# Calculated shear modulus and maximum zone-centre phonon frequency without LO shift for crystals of space group Cmcm

This file covers 8 crystals of space group Cmcm. Their shear modulus and maximum zone-centre phonon frequency without LO shift are results of calculations with PET-MAD-S 1.6 in UPET, not measured values.

```
crystal   shear modulus (GPa)  max. phonon at Γ, no LO shift (cm⁻¹)
MoTeO6                 128.15                                1008.4
Y2TlCuS4                32.60                                 328.4
BaAsF                   22.48                                 242.3
Ca2AuC                  21.24                                 436.7
CsNaCl2                 10.09                                 215.7
CsKCl2                   7.33                                 193.1
RbPbI3                   7.12                                 109.2
InPbI3                   5.14                                 103.8
```

Within the table, the maximum zone-centre phonon frequency without LO shift is highest for MoTeO6, at 1008.4 cm⁻¹, and lowest for InPbI3, at 103.8 cm⁻¹. Across the table, the maximum zone-centre phonon frequency without LO shift mostly rises with the shear modulus, though not in every case. Y2TlCuS4 and Ca2AuC run against the tendency: with a shear modulus of 32.60 GPa against 21.24 GPa, Y2TlCuS4 has the higher shear modulus, whereas its maximum zone-centre phonon frequency without LO shift, 328.4 cm⁻¹ against 436.7 cm⁻¹, is lower.